For 14 crystals of space group P4/mmm, the table shows elastic constant C13 and minimum optical phonon frequency. These are results of SevenNet-l3i5 calculations run in SevenNet.

| crystal | C13 (GPa) | min. optical phonon at Γ (cm⁻¹) |
|---|---|---|
| Ga2Ru | 104.93 | 94 |
| Ti2MnFe | 172.05 | 186 |
| Sc2TiAlO6 | 114.37 | −343 |
| NiRuGe2 | 143.79 | 93 |
| Ba3TaRu2O9 | 100.64 | 63 |
| TiMoCN | 134.38 | −30 |
| Ba2TiWO6 | 102.49 | −226 |
| MnFe2Ni9 | 141.05 | 96 |
| YCd4BiO4 | 45.96 | 23 |
| GeSnS2 | 20.83 | −160 |
| CoNi3Ge8 | 93.00 | 41 |
| Ti2TaAl3 | 103.03 | 73 |
| ZnRu2Ge | 154.07 | 80 |
| NiRuSi2 | 217.88 | 122 |

Crystals with a higher elastic constant C13 mostly have a higher minimum optical phonon frequency as well. Sc2TiAlO6 goes against this. Its elastic constant C13 is higher than that of CoNi3Ge8 (114.37 GPa against 93.00 GPa), yet its minimum optical phonon frequency is lower (−343 cm⁻¹ against 41 cm⁻¹). The table lists imaginary frequencies as negative values. Where one appears, the structure is not stable in this form.